Below are change in volume per atom, gap between filled and empty levels, maximum atomic spin moment and distance to the site's neighbours of 8 point defects in crystals that contain oxygen. All values were calculated in the unnamed code with PBEsol.

| crystal | crystal structure | defect | change in volume (%) | gap between filled and empty levels (eV) | max. spin moment of an atom (μB) | mean distance to neighbours (Å) |
|---|---|---|---|---|---|---|
| Sr2Hf3O8 | C2/m | P-doped, cell of 26 atoms | 2.763 | 0.24 | 0.49 | 2.601 |
| MgO | rock salt | 6.25% Au | 3.536 | 0.48 | 0.46 | 2.267 |
| ZrO2 | Pca2_1 | Ag-doped, cell of 24 atoms | 0.072 | 0.20 | 0.33 | 2.232 |
| Mg4ZnO5 | C2/m | Cu-doped, cell of 50 atoms | 0.050 | 0.20 | 0.59 | 2.126 |
| ZnMoO4 | P2/c | Cu-doped, cell of 24 atoms | −0.355 | 0.00 | 0.60 | 2.067 |
| Sc2O3 | C2/m | Ti-doped, cell of 45 atoms | −0.571 | 0.14 | 0.54 | 2.058 |
| CaV2O5 | Pmmn | N-doped, cell of 32 atoms | −0.146 | 0.09 | 0.73 | 1.605 |
| TiSiO4 | C2 | B-doped, cell of 36 atoms | −5.136 | 0.00 | 0.15 | 1.453 |

On the whole, the change in volume per atom is larger where the distance to the site's neighbours is larger. Compared with MgO with 6.25% Au, P-doped Sr2Hf3O8 has the larger distance to the site's neighbours (2.601 Å against 2.267 Å), yet its change in volume per atom of 2.763 % is smaller than the 3.536 % of MgO with 6.25% Au. The change in volume per atom ranges from −5.136 % for B-doped TiSiO4 to 3.536 % for MgO with 6.25% Au.